This table collects calculated mean nearest-neighbour distance, band gap and density for 11 crystals that contain beryllium, obtained with PBE in VASP. The mean atomic mass in the table is not a calculated result but follows directly from the formula.

```
crystal      structure  mean nearest-neighbour distance (Å)  band gap (eV)  density (g/cm³)  mean atomic mass (u)
BeCd2Hg2Te5        R3m                                 2.74            0.0            6.263                127.30
BeHg2             Amm2                                 2.56            0.0           10.296                136.73
Be3GaBi2P        P-6m2                                 2.40            0.0            6.330                 77.96
TiBe              Imma                                 2.33            0.0            3.718                 28.44
Be4AlCu          F-43m                                 2.29            0.0            3.644                 21.10
Zn3Be3Se2S4         Cm                                 2.19            2.9            3.860                 42.45
Be12Pt          I4/mmm                                 2.16            0.0            4.584                 23.33
Be3BiN            Pmmm                                 1.97            0.0            6.318                 50.00
BeCu4O6           R-3m                                 1.89            0.0            4.623                 32.65
ZnBeO2              Cm                                 1.74            2.6            4.715                 26.60
Be4TeO7          F-43m                                 1.67            1.3            4.075                 22.97
```

The mean atomic mass and the density tend to rise together: a higher mean atomic mass usually goes with a higher density. The tendency does not hold for Zn3Be3Se2S4 and ZnBeO2. Although the mean atomic mass of Zn3Be3Se2S4 is higher (42.45 u against 26.60 u), its density is lower (3.860 g/cm³ against 4.715 g/cm³). The lower density of Zn3Be3Se2S4 compared with ZnBeO2 comes from the space its atoms occupy. Each atom takes up 18.3 Å³ on average, against 9.4 Å³, which more than makes up for the higher atomic mass. TiBe and Be12Pt form another exception: TiBe has the higher mean atomic mass (28.44 u against 23.33 u), but its density of 3.718 g/cm³ is lower than the 4.584 g/cm³ of Be12Pt. The atoms of TiBe take up more room than those of Be12Pt, at 12.7 Å³ against 8.4 Å³. This is why TiBe is the less dense of the two, even though its atoms are heavier. The highest density belongs to BeHg2, at 10.296 g/cm³, while Be4AlCu has the lowest, at 3.644 g/cm³.

Volumes calculated with PBE are usually slightly larger than measured ones, which makes the densities slightly too low.